A table of electron affinity, minimum direct gap and ionisation energy for sheets that contain bromine

The table below lists the electron affinity, minimum direct gap and ionisation energy of 10 sheets that contain bromine, all calculated with HSE06@PBE in GPAW 26.7.0. The crystal structures had been relaxed beforehand with rev-vdW-DF2.

| crystal | form | electron affinity (eV) | minimum direct gap (eV) | ionisation energy (eV) |
|---|---|---|---|---|
| InBr | 3 layers | 3.012 | 2.072 | 4.760 |
| WBr2O2 | 2 layers | 5.661 | 1.980 | 7.504 |
| CdPbBr4 | single layer | 3.523 | 4.289 | 7.338 |
| Ge2PBr | 2 layers | 4.098 | 1.717 | 5.723 |
| PbBr2 | parallel, Br over a deeper Br | 4.037 | 3.584 | 7.483 |
| Sn2AsBr | single layer | 4.421 | 1.333 | 5.324 |
| GaSBr | 2 layers | 4.744 | 2.336 | 6.989 |
| SnPbBr4 | single layer | 3.969 | 3.487 | 7.029 |
| Al2InTlBr8 | 2 layers | 3.719 | 3.009 | 6.728 |
| PbBrF | single layer | 3.877 | 4.475 | 7.845 |

As a rule, though not in every case, the crystals with a larger minimum direct gap are also those with a higher ionisation energy. SnPbBr4 and WBr2O2 run against this tendency. Although the minimum direct gap of SnPbBr4 is larger, 3.487 eV as against 1.980 eV, its ionisation energy (7.029 eV) is lower than that of WBr2O2 (7.504 eV). InBr and Ge2PBr also go against the tendency: InBr has the larger minimum direct gap (2.072 eV against 1.717 eV), yet its ionisation energy is lower than that of Ge2PBr (4.760 eV against 5.723 eV). The 4 crystals that contain lead have a mean ionisation energy of 7.424 eV, compared with 6.171 eV for the others. At one end of the range sits PbBrF, whose ionisation energy is 7.845 eV, and at the other end sits InBr, with 4.760 eV.